## Calculated density, density of states near the Fermi level and mean nearest-neighbour distance of crystals that contain titanium

For 16 crystals that contain titanium, the table lists density, density of states near the Fermi level and mean nearest-neighbour distance. These are calculated values, obtained with PBE in SIESTA 5.4.2. Unlike the other values, the mean atomic mass does not depend on the calculations, only on the formula.

| crystal | density (g/cm³) | DOS within 0.2 eV of the Fermi level (states/eV per atom) | mean atomic mass (u) | mean nearest-neighbour distance (Å) |
|---|---|---|---|---|
| TiAl (P4/mmm) | 3.802 | 0.912 | 37.4 | 2.82 |
| ZrTiSi4 (F222) | 4.475 | 0.356 | 41.9 | 2.61 |
| ScTi6Nb (P-6m2) | 4.849 | 1.144 | 53.1 | 2.91 |
| Ti4AlSnC2 (P-6m2) | 5.125 | 0.365 | 45.1 | 2.33 |
| TiFeSb2O6 (Pmm2) | 5.323 | 0.224 | 44.3 | 1.95 |
| Ti4GeSn2C (Pm) | 5.518 | 0.718 | 64.2 | 2.44 |
| TiNi (Cmcm) | 6.402 | 0.679 | 53.3 | 2.54 |
| Ba2TiPbO6 (P4/mmm) | 6.925 | 0.080 | 62.6 | 2.21 |
| Zr2TiNbN4 (Cmmm) | 6.977 | 0.429 | 47.4 | 2.22 |
| Ti2NbGe6 (C222) | 7.005 | 0.356 | 69.4 | 2.69 |
| TiNb2N3 (P-6m2) | 7.183 | 0.417 | 45.9 | 2.20 |
| TiNbMoN3 (Imm2) | 7.514 | 0.506 | 46.5 | 2.12 |
| Ti3CoPd2Ge3 (Amm2) | 7.622 | 0.765 | 70.4 | 2.51 |
| HfTi3N4 (C2/m) | 7.641 | 0.422 | 47.3 | 2.13 |
| TiNb7 (P2/m) | 8.025 | 1.541 | 87.3 | 2.83 |
| TiWN (P3m1) | 11.047 | 0.429 | 81.9 | 2.10 |

If you compare two crystals, the one with the higher mean atomic mass usually has the higher density as well. There are exceptions, such as Ti4GeSn2C compared with TiNbMoN3. The mean atomic mass is higher for Ti4GeSn2C, at 64.2 u rather than 46.5 u, and yet the density is lower, at 5.518 g/cm³ rather than 7.514 g/cm³. Ti4GeSn2C has heavier atoms than TiNbMoN3 and yet is less dense. That is entirely down to the space they occupy, a volume per atom of 19.32 Å³ against 10.27 Å³. Likewise, ScTi6Nb has a mean atomic mass of 53.1 u and TiNb2N3 one of 45.9 u, so the mean atomic mass of ScTi6Nb is higher. Even so, the density of ScTi6Nb (4.849 g/cm³) is lower than that of TiNb2N3 (7.183 g/cm³). ScTi6Nb is the less dense of the two even though its atoms are heavier. The reason is that they take up more room, 18.20 Å³ per atom against 10.62 Å³ for TiNb2N3. The density ranges from 3.802 g/cm³ for TiAl up to 11.047 g/cm³ for TiWN. If you take the 5 crystals that contain nitrogen, their mean density comes to 8.072 g/cm³, against 5.916 g/cm³ for the remainder.